Results for point defects in crystals that contain zirconium: distance to the site's neighbours, substitution energy and change in volume per atom

Calculated values of distance to the site's neighbours, substitution energy and change in volume per atom for 11 point defects in crystals that contain zirconium are given below. All runs used r2SCAN+D3(BJ) in VASP.

| crystal | crystal structure | defect | mean distance to neighbours (Å) | substitution energy (eV) | change in volume (%) |
|---|---|---|---|---|---|
| ZrHfS4 | P-3m1 | Sb-doped, cell of 24 atoms | 2.9345 | 3.6 | 2.215 |
| ZrCl4 | P2/c | Se-doped, cell of 30 atoms | 2.5172 | 2.9 | 1.099 |
| ZrHfTeS3 | P3m1 | Ta-doped, cell of 24 atoms | 2.5028 | 2.6 | −1.942 |
| ZrTe2 | CdI2 type | Bi-doped, cell of 27 atoms | 2.9911 | 1.7 | −0.965 |
| ZrHfTeSe3 | P3m1 | Sb-doped, cell of 24 atoms | 2.9355 | 1.6 | −0.762 |
| ZrMoS4 | P-6m2 | P-doped, cell of 24 atoms | 2.4397 | 1.6 | −0.399 |
| ZrSnS4 | P3m1 | In-doped, cell of 24 atoms | 2.6109 | 0.7 | −1.006 |
| ZrSnSe4 | P-3m1 | Ga-doped, cell of 24 atoms | 2.6246 | 0.7 | −2.482 |
| ZrSe2 | CdI2 type | Lu-doped, cell of 27 atoms | 2.7633 | 0.0 | −0.237 |
| ZrSnTe4 | P-3m1 | In-doped, cell of 24 atoms | 2.9405 | −0.2 | −0.274 |
| ZrTiSe2S2 | Pm | Cl-doped, cell of 24 atoms | 2.6648 | −0.5 | 0.343 |

The change in volume per atom ranged from −2.482 % for Ga-doped ZrSnSe4 up to 2.215 % for Sb-doped ZrHfS4. In this table, knowing the distance to the site's neighbours of a crystal said little about its change in volume per atom. Although the distance to the site's neighbours was almost equal for Se-doped ZrCl4 and Ta-doped ZrHfTeS3 (2.5172 Å, 2.5028 Å), the change in volume per atom was 1.099 % for Se-doped ZrCl4 and −1.942 % for Ta-doped ZrHfTeS3. The mean change in volume per atom was −1.254 % among the 3 crystals that contain tin and −0.081 % among the rest.

Energies of the neutral defects were referenced to the pure elements, with which atoms were exchanged.